Calculated surface energy, work function and density of states near the Fermi level for films that contain tantalum

The numbers below are calculated, not measured. They give surface energy, work function and density of states near the Fermi level for 9 films that contain tantalum, from PBEsol runs in GPAW 26.7.0.

```
crystal,crystal structure,film,surface energy (J/m²),work function (eV),DOS within 0.2 eV of the Fermi level (states/eV per atom)
Ta3NbN4(100),Imm2,4.4 Å,3.453,4.129,0.914
TiTa2Ru3(101),P4/mmm,11.6 Å,2.921,4.191,0.799
TaNbAsP(010),Imm2,8.5 Å,2.835,4.684,0.714
TaNb2Al9(001),Immm,5.7 Å,2.164,4.455,0.692
TiTaSi4(110),C2/m,6.8 Å,2.023,3.718,0.654
Ta2NbV2C5(001),Immm,15.3 Å,3.788,4.239,0.537
TaMoN2(11-20),P3m1,4.6 Å,1.469,3.592,0.404
TaNb2C3(001),I4/mmm,6.7 Å,1.780,3.494,0.376
Ta2NbC3(110),I4/mmm,8.9 Å,1.814,3.637,0.360
```

If you sort by work function, the surface energy mostly rises along with it. A larger work function tends to mean a higher surface energy. It doesn't hold for every pair. TaNb2Al9(001) has a work function of 4.455 eV and Ta3NbN4(100) one of 4.129 eV. Still, the surface energy of TaNb2Al9(001) (2.164 J/m²) is lower than that of Ta3NbN4(100) (3.453 J/m²).